Table of mean nearest-neighbour distance, minimum optical phonon frequency and maximum zone-centre phonon frequency without LO shift for crystals of space group R-3m

We calculate the mean nearest-neighbour distance, minimum optical phonon frequency and maximum zone-centre phonon frequency without LO shift of 14 crystals of space group R-3m with GFN1-xTB, using tblite 0.8.0, and collect the results in the table below.

```
crystal,mean nearest-neighbour distance (Å),min. optical phonon at Γ (cm⁻¹),"max. phonon at Γ, no LO shift (cm⁻¹)"
GeC,1.7960,129.56,941.13
Si5SnN8,1.8479,184.31,776.09
Si5PbN8,1.8742,136.72,734.97
Ti3V2CN4,2.0053,103.53,514.43
ZrTi4N5,2.0942,98.08,491.05
HfTi4N5,2.0973,81.40,472.56
Ti4VC5,2.1054,121.35,617.69
HfTi6C7,2.1402,75.50,641.93
SiGe3,2.4791,45.56,378.93
Al2AsP,2.5463,156.83,272.90
Al4AsP3,2.5537,88.04,274.30
CuAg3Br2Cl2,2.7607,39.20,235.34
Ag2ICl,2.9006,60.80,162.54
ZnPb3Se4,2.9043,-32.81,189.10
```

As the minimum optical phonon frequency rises, the mean nearest-neighbour distance tends to fall. Al2AsP does not fit this tendency: its minimum optical phonon frequency is higher than that of ZrTi4N5 (156.83 cm⁻¹ against 98.08 cm⁻¹), yet its mean nearest-neighbour distance is larger, 2.5463 Å against 2.0942 Å. Si5SnN8 has the highest minimum optical phonon frequency in the table, 184.31 cm⁻¹, and ZnPb3Se4 has the lowest, -32.81 cm⁻¹.

The table reports imaginary phonon frequencies with a minus sign. When a mode has an imaginary frequency, the structure is not stable as given.